Table of outward shift of the neighbours, defect formation energy, maximum shift of a host atom and density of states near the Fermi level for point defects in crystals that contain zirconium

The table lists the outward shift of the neighbours, defect formation energy, maximum shift of a host atom and density of states near the Fermi level of 14 point defects in crystals that contain zirconium, calculated with LDA in VASP 6.6.1.

```
crystal     crystal structure                                                                             defect  mean outward shift of neighbours (Å)  defect formation energy (eV)  max. shift of a host atom (Å)  DOS within 0.4 eV of the Fermi level (states/eV per atom)
ZrTaC2                   R-3m                                                Ta-on-Zr antisite, cell of 28 atoms                                -0.048                         0.762                            0.0                                                      0.280
ZrHf2TiSi8                 Pm                                  Ti-on-Hf antisite (site 2 of 2), cell of 24 atoms                                -0.041                         0.102                            0.1                                                      0.265
ZrHfMoN3                 P3m1                                         Zr vacancy (site 1 of 2), cell of 47 atoms                                 0.046                         2.687                            0.1                                                      0.381
ZrHfTa2Si4               Pmm2                                  Hf-on-Ta antisite (site 1 of 2), cell of 32 atoms                                 0.034                        -0.274                            0.1                                                      0.488
Zr4HfCN4                 R-3m                                N vacancy (next to 3 Hf and 3 Zr), cell of 29 atoms                                 0.071                         3.948                            0.1                                                      0.300
ZrHfTiN3                 P3m1                                N vacancy (next to 3 Ti and 3 Zr), cell of 23 atoms                                 0.066                         3.687                            0.1                                                      0.374
ZrN                 NiAs type                                                       Zr vacancy, cell of 35 atoms                                 0.105                         0.660                            0.1                                                      0.275
ZrAs2                    Pnma                                         As vacancy (7-fold site), cell of 23 atoms                                 0.008                         2.668                            0.1                                                      0.316
Zr2Ni                  I4/mcm                                                Zr-on-Ni antisite, cell of 24 atoms                                 0.116                         2.826                            0.1                                                      1.084
ZrHf2CN2                 Imm2  Hf vacancy (site 2 of 2), −1% biaxial strain in the (001) plane, cell of 29 atoms                                 0.109                         4.956                            0.1                                                      0.208
ZrHfCN                   P3m1                                                        N vacancy, cell of 35 atoms                                 0.063                         3.082                            0.1                                                      0.303
ScZr2C3                I4/mmm                                C vacancy (next to 4 Sc and 2 Zr), cell of 29 atoms                                 0.133                        -0.733                            0.1                                                      0.295
ZrHfAl4C5                 R3m                                          C vacancy (site 5 of 5), cell of 32 atoms                                 0.092                         0.288                            0.5                                                      0.083
Zr2Zn                  I4/mmm                                                       Zr vacancy, cell of 26 atoms                                -0.121                         1.878                            0.8                                                      0.951
```

The defect formation energy ranges from -0.733 eV for the C vacancy in ScZr2C3 to 4.956 eV for the Hf vacancy in ZrHf2CN2. In these crystals, the density of states near the Fermi level and the defect formation energy do not appear to be related in any clear way. Defect energies are stated for neutral defects, with atoms exchanged against the pure elements.